### A table of Poisson's ratio, shear modulus and bulk modulus for crystals of space group C2/m

Calculations with PET-OMat-S in UPET 0.3.1 supply the Poisson's ratio, shear modulus and bulk modulus of 13 crystals of space group C2/m, which the following table sets side by side.

```
crystal     Poisson's ratio  shear modulus (GPa)  bulk modulus (GPa)
Hg4Te2SeS            0.3545                   15                45.9
V2Cd2O7              0.3616                   25                80.7
Sr3Nb2S7             0.3346                   26                70.8
Ni2AgAu              0.3489                   49               144.7
LaY3Al8              0.1916                   55                71.4
CoCu3                0.3276                   60               154.8
FeRu5Sn6             0.2923                   63               131.2
NaLiCo2O4            0.2514                   81               136.7
Fe5Co2               0.2694                   84               154.3
V3CrO8               0.2857                  104               207.0
TaNbRe2              0.3169                  111               266.4
Hf2Nb3C2N3           0.2762                  137               260.2
Zr2TaMoC4            0.2262                  179               267.1
```

No crystal here has a Poisson's ratio above that of V2Cd2O7, 0.3616, and none falls below that of LaY3Al8, 0.1916. Crystals with a higher shear modulus mostly have a lower Poisson's ratio. The trend does not hold for TaNbRe2 and LaY3Al8. The shear modulus of TaNbRe2 (111 GPa) exceeds that of LaY3Al8 (55 GPa), while the Poisson's ratio of TaNbRe2 (0.3169) is higher than the 0.1916 of LaY3Al8.